Young's modulus, Debye temperature and formation energy for crystals that contain nitrogen

This table collects calculated Young's modulus, Debye temperature and formation energy for 10 crystals that contain nitrogen, obtained with PBEsol as implemented in the unnamed plane-wave code.

| crystal | structure | Young's modulus (GPa) | elastic Debye temperature (K) | formation energy (eV/atom) |
|---|---|---|---|---|
| Zr2HfNbN4 | P-6m2 | 408.2 | 613 | -1.7173 |
| LuTaN2 | P6_3/mmc | 474.6 | 546 | -1.6917 |
| NaLi2Sc3N3Cl3 | Cm | 91.7 | 469 | -1.6636 |
| ZrHf2C2N | P-3m1 | 460.5 | 596 | -1.3272 |
| Hf6Al2CN | C2/m | 254.2 | 388 | -0.8280 |
| Nb4CN | P2_1/m | 308.3 | 535 | -0.7591 |
| Zr3Ge3N8 | Imm2 | 178.7 | 489 | -0.6964 |
| AlGa3PN3 | P3m1 | 201.2 | 564 | -0.5480 |
| WMoN2 | Pmc2_1 | 582.4 | 655 | -0.5066 |
| Al3AsPN | P3m1 | 102.8 | 450 | -0.4833 |

Among these crystals, the highest formation energy belongs to Al3AsPN, at -0.4833 eV/atom, and the lowest to Zr2HfNbN4, at -1.7173 eV/atom. Sorting the entries by Young's modulus gives no recognizable pattern in the formation energy. Averaged over the 3 crystals that contain aluminium, the formation energy is -0.6198 eV/atom, compared with -1.1946 eV/atom for the rest.